**Work function and maximum atomic spin moment for films with (110) faces**

The work function and maximum atomic spin moment given here for 16 films with (110) faces come from PBEsol calculations in SIESTA 5.4.2.

```
crystal        crystal structure                    film  work function (eV)  max. spin moment of an atom (μB)
CoNiPt(110)                 I4mm                   5.6 Å                5.07                             2.021
TiCo2Sn(110)             Heusler                   4.2 Å                3.92                             0.006
Fe3Ni2(110)               I4/mmm                   3.5 Å                4.26                             2.968
Mn2CdO3(110)                   –  9 Å, Cd at the surface                4.28                             4.215
CoNiCu2(110)                Pmmm                   6.1 Å                4.94                             1.685
CoNi2Cu2(110)             I4/mmm                   3.5 Å                4.64                             1.838
MnFe2Ni3(110)               Pmmm                   8.1 Å                4.75                             3.723
Al2CoAg(110)              P4/mmm                   8.0 Å                4.59                             0.001
Fe3NiB2(110)                Fmm2                   7.2 Å                4.26                             2.838
LiMnPd2(110)             Heusler                   8.5 Å                3.99                             4.148
Ni(110)                      fcc                   3.7 Å                4.30                             0.808
FeCo(110)              CsCl type                   4.0 Å                4.58                             2.837
FeCoPd(110)                 I4mm                   9.7 Å                4.53                             3.109
ZrCrN2(110)               P4/mmm                   4.4 Å                2.48                             2.462
MnPtAs(110)         half-Heusler                  10.5 Å                4.55                             4.185
HfTiCrN3(110)               I4mm                   6.5 Å                2.73                             2.917
```

The largest work function belongs to CoNiPt(110) (5.07 eV), the smallest work function to ZrCrN2(110) (2.48 eV). In this table, the work function does not follow the maximum atomic spin moment in any clear way. Fe3Ni2(110) and HfTiCrN3(110) have nearly the same maximum atomic spin moment (2.968 μB and 2.917 μB) but clearly different work function (4.26 eV and 2.73 eV).